The density of states near the Fermi level, formation energy, lattice parameter c and mean nearest-neighbour distance shown here for 7 crystals of space group P-62m that contain rhodium are calculated values. VASP was used, with r2SCAN as the method.

| crystal | DOS within 0.2 eV of the Fermi level (states/eV per atom) | formation energy (eV/atom) | c (Å) | mean nearest-neighbour distance (Å) |
|---|---|---|---|---|
| ThAlRh | 0.60 | −0.959 | 4.16 | 2.801 |
| HfRhSn | 0.47 | −0.592 | 4.23 | 2.720 |
| ThGaRh | 0.60 | −0.966 | 4.09 | 2.795 |
| CuRhAs | 0.41 | −0.208 | 3.56 | 2.494 |
| HfRhSi | 0.52 | −1.100 | 3.90 | 2.562 |
| HfRhGe | 0.58 | −0.935 | 3.91 | 2.603 |
| CoRhAs | 0.64 | −0.163 | 3.58 | 2.415 |

The density of states near the Fermi level cannot be told from the mean nearest-neighbour distance here, since no clear relation between the two is found. Of all crystals in the table, CuRhAs has the lowest density of states near the Fermi level (0.41 states/eV per atom) and CoRhAs the highest (0.64 states/eV per atom).